### The ionisation energy and electron affinity of films that contain gallium

Below are the ionisation energy and electron affinity of 13 films that contain gallium. None of these numbers comes from experiment. They were all calculated in GPAW at the RPBE level. Before these calculations, each structure was relaxed with PBEsol.

```
crystal,crystal structure,film,ionisation energy (eV),electron affinity (eV)
AlGa2Sb3(010),Imm2,19.5 Å,4.34,3.7
GaInTe5(100),I-4,4.0 Å,4.80,4.7
GaIn2P3(100),I-4m2,6.1 Å,5.09,4.6
AlGa2Sb2P(11-20),P3m1,4.2 Å,5.11,3.6
AlGa3As2P2(010),Cm,5.9 Å,5.12,4.8
GaBP2(11-20),P3m1,5.2 Å,5.12,5.0
GaP(110),zinc blende,11.5 Å,5.21,4.0
AlGa2AsP2(11-20),P3m1,5.9 Å,5.22,4.8
GaAlN2(11-20),P3m1,4.7 Å,5.32,3.6
GaInN2(010),Cm,6.7 Å,5.37,4.4
GaAlP2(11-20),R3m,7.7 Å,5.54,4.2
GaN(10-10),wurtzite,5.5 Å,5.58,3.6
Ga2O3(100),–,"12 Å, Ga at the surface",7.02,4.8
```

Look at the ionisation energy and electron affinity columns side by side. No clear trend appears in this set. Compare two groups. Group one: the 3 crystals that contain nitrogen, with a mean electron affinity of 3.9 eV. Group two: the rest, with 4.4 eV.